Calculations with PBE in CP2K 2026.2 gave the electron affinity and ionisation energy listed here for 6 sheets that contain niobium.

| crystal | electron affinity (eV) | ionisation energy (eV) |
|---|---|---|
| NbReW2S8 | 4.2 | 5.7 |
| NbReWS6 | 4.4 | 5.6 |
| NbIBrO | 4.5 | 5.3 |
| NbSeSI2 | 3.9 | 5.3 |
| TaNbSe2S2I4 | 3.8 | 5.2 |
| NbIrS4 | 5.0 | 5.2 |

Splitting the table gives a mean ionisation energy of 5.3 eV for the 3 crystals that contain iodine and 5.5 eV for all others. Sorting the crystals by ionisation energy reveals no clear pattern in the electron affinity.